## Computed shear modulus and Fermi velocity for crystals with the fcc structure

Each of the 6 crystals with the fcc structure in the table was calculated with LAK using VASP, and the columns give their shear modulus and Fermi velocity.

```
crystal  shear modulus (GPa)  mean Fermi velocity (×10⁵ m/s)
Au                        12                           14.40
Ru                       165                            6.71
Rh                       135                            5.86
Co                        95                            5.37
Ni                       108                            3.63
Ti                        43                            3.31
```

If the crystals are sorted by Fermi velocity, their shear modulus shows no clear pattern. The shear modulus ranges from 12 GPa for Au to 165 GPa for Ru.